**Crystals that contain bromine and their band gaps**

For 10 crystals that contain bromine I have computed the band gaps with PW91, using PySCF 2.15.1. The results are collected in the table below. I did not relax the structures with the method used for the properties but beforehand, with PBE. The column of mean atomic masses stands apart from the others: its values follow from the composition alone.

```json
[
  {"crystal": "K2ReBr3Cl3", "structure": "R3m", "mean atomic mass (u)": 68, "band gap (eV)": 1.068},
  {"crystal": "Rb2BrCl", "structure": "P4/mmm", "mean atomic mass (u)": 72, "band gap (eV)": 4.049},
  {"crystal": "K2PtBr6", "structure": "Fm-3m", "mean atomic mass (u)": 84, "band gap (eV)": 1.074},
  {"crystal": "Cs2Sn2Br3Cl3", "structure": "P-4m2", "mean atomic mass (u)": 85, "band gap (eV)": 0.738},
  {"crystal": "Cs2Sn2Br3Cl3", "structure": "P4mm", "mean atomic mass (u)": 85, "band gap (eV)": 0.647},
  {"crystal": "Cs2Sn2Br3Cl3", "structure": "Pmmm", "mean atomic mass (u)": 85, "band gap (eV)": 0.571},
  {"crystal": "Ag4Au2BrCl5", "structure": "P3m1", "mean atomic mass (u)": 90, "band gap (eV)": 0.000},
  {"crystal": "Cs3Sb2Br9", "structure": "P-3m1", "mean atomic mass (u)": 97, "band gap (eV)": 2.060},
  {"crystal": "Cs3BiSbBr9", "structure": "P3m1", "mean atomic mass (u)": 103, "band gap (eV)": 2.369},
  {"crystal": "Cs3Bi2Br9", "structure": "P-3m1", "mean atomic mass (u)": 110, "band gap (eV)": 2.616}
]
```

The band gap ranges from 0.000 eV for Ag4Au2BrCl5 to 4.049 eV for Rb2BrCl. Between band gap and mean atomic mass the table shows no evident connection. The 3 crystals that contain tin have a mean band gap of 0.652 eV, the others one of 1.891 eV.